On the maximum zone-centre phonon frequency without LO shift, Poisson's ratio and Debye temperature of crystals of space group Ima2

Calculations with MACE-MPA-0 in MACE provide the maximum zone-centre phonon frequency without LO shift, Poisson's ratio and Debye temperature of 14 crystals of space group Ima2, which are set out in the table below. It should be kept in mind that the mean atomic mass is determined by the formula and is not an outcome of the calculations.

```
crystal	max. phonon at Γ, no LO shift (cm⁻¹)	Poisson's ratio	elastic Debye temperature (K)	mean atomic mass (u)
ZrTaSi	290	0.270	388.3	100
HfTaSi	304	0.288	352.4	129
TaNbSi	355	0.309	423.7	101
K2MnPI	326	0.351	150.1	58
FeNiB	486	0.284	625.7	42
CoPdB	417	0.381	369.1	59
FeSiPb	196	0.334	243.3	97
CoNiB	487	0.309	588.9	43
TiCoMo	254	0.375	356.6	68
TiTaSi	343	0.274	427.7	86
Ba2ZnBiAs	156	0.300	159.8	125
FeCoB	510	0.240	697.5	42
Hf2TeS3	308	0.246	210.0	97
CoPtB	451	0.405	297.3	88
```

As a rough tendency, rather than a strict rule, the maximum zone-centre phonon frequency without LO shift is lower for those crystals whose mean atomic mass is higher. TaNbSi runs against this tendency: its mean atomic mass of 101 u is higher than that of TiCoMo (68 u), yet its maximum zone-centre phonon frequency without LO shift, 355 cm⁻¹, is higher than the 254 cm⁻¹ found for TiCoMo.

Of all the crystals listed, FeCoB shows the highest maximum zone-centre phonon frequency without LO shift (510 cm⁻¹), while the lowest maximum zone-centre phonon frequency without LO shift belongs to Ba2ZnBiAs (156 cm⁻¹). Along CoNiB 487 cm⁻¹, CoPdB 417 cm⁻¹, CoPtB 451 cm⁻¹, where the changing element moves down its group, the maximum zone-centre phonon frequency without LO shift goes up at some steps and down at others.